The following table gives calculated values for 14 crystals of space group Pm that contain phosphorus: the band gap and mean nearest-neighbour distance, obtained with r2SCAN in VASP 6.6.1. The mean atomic mass is not a result of the calculations. It follows directly from the chemical formula.

```
crystal	band gap (eV)	mean nearest-neighbour distance (Å)	mean atomic mass (u)
Ga3In5Sb5P3	0.0	2.5746	93
In6As4PN	0.0	2.4703	86
Ga4PN3	0.0	2.0038	44
Al2GaIn5Sb2P6	0.0	2.5026	70
In4BiSbP2	0.0	2.6707	106
In4SbAs2P	0.0	2.6282	95
AlIn2PN4	0.0	1.8201	43
Ta2NbPN2	0.0	2.1482	86
GaIn3As3P	0.4	2.5227	84
In4AsP3	0.8	2.5656	78
Ga3InAs3P	0.8	2.4372	72
Ga3InAs2P2	1.2	2.4063	67
Ga4AsP3	1.5	2.3679	56
Al4AsP3	2.1	2.3781	34
```

The mean atomic mass mostly follows the mean nearest-neighbour distance: crystals with a larger mean nearest-neighbour distance generally show a higher mean atomic mass. The trend does not hold for Al2GaIn5Sb2P6 and Ta2NbPN2. Although Al2GaIn5Sb2P6 has the larger mean nearest-neighbour distance, 2.5026 Å compared with 2.1482 Å, its mean atomic mass of 70 u is lower than that of Ta2NbPN2, 86 u. The tendency is broken once more by In4AsP3 and In6As4PN. For In4AsP3 we find a mean nearest-neighbour distance of 2.5656 Å, and for In6As4PN one of 2.4703 Å, so In4AsP3 has the larger mean nearest-neighbour distance. Its mean atomic mass, however, is 78 u and therefore lower than the 86 u found for In6As4PN.